Calculated band gap, electron affinity and ionisation energy of single layers

The following table gathers calculated values of the band gap, electron affinity and ionisation energy for 12 single layers. All of them come from revPBE calculations carried out in GPAW. Before these calculations, all structures were relaxed with PBE.

```
crystal,band gap (eV),electron affinity (eV),ionisation energy (eV)
GeO,2.8,2.725,5.51
GeS,1.8,3.216,5.04
GeSe,1.2,3.269,4.45
GeTe,0.9,3.277,4.16
WMo2S6,1.6,4.123,5.75
Re2WS6,0.4,4.155,4.55
Mg2GeSe6S,1.5,4.480,6.00
CrCl3,1.8,4.819,6.63
Sc2Bi2Te2SeS3,0.8,5.022,5.84
SnSe2,0.8,5.125,5.97
ZrPtS4,0.8,5.152,5.95
FeCl3,0.6,6.599,7.16
```

The electron affinity is largest for FeCl3 (6.599 eV) and smallest for GeO (2.725 eV). There is a general tendency for the ionisation energy to be higher where the electron affinity is larger. Compare GeTe with GeO. Although GeTe has the larger electron affinity (3.277 eV versus 2.725 eV), its ionisation energy of 4.16 eV is lower than that of GeO, which is 5.51 eV. Another case is ZrPtS4 compared with CrCl3. Although ZrPtS4 has a larger electron affinity (5.152 eV versus 4.819 eV), its ionisation energy (5.95 eV) is lower than that of CrCl3 (6.63 eV). The 5 crystals that contain germanium have a mean electron affinity of 3.393 eV, the others one of 4.999 eV.